For 11 crystals that contain iron I computed the degree of spin polarisation near the Fermi level and volume per atom with r2SCAN. The calculations were carried out in VASP, and the table summarizes the results.

```
crystal     structure  degree of spin polarisation (%)  volume per atom (Å³)
FeRuBi2O6          Cm                             99.8                13.178
FeCo2Se4         C2/m                             39.6                17.223
MnFe3Co2        P-3m1                             58.5                11.726
Mg2FeCl6        Fm-3m                             84.5                21.909
AlFe6Si          R-3m                             55.2                11.570
FeAu3      Cu3Au type                             75.0                16.588
FeCoPdPt         Pmmm                             43.3                13.551
Fe2NiPt          Pmmm                             57.3                12.626
Fe3Pb           Fm-3m                             70.7                14.692
MnFe3      Cu3Au type                             53.7                12.781
FeCo3      Cu3Au type                             57.9                11.055
```

At 21.909 Å³, the volume per atom of Mg2FeCl6 is the largest in the table. The smallest volume per atom, 11.055 Å³, belongs to FeCo3. The volumes per atom and degrees of spin polarisation near the Fermi level in the table do not vary together in any evident manner.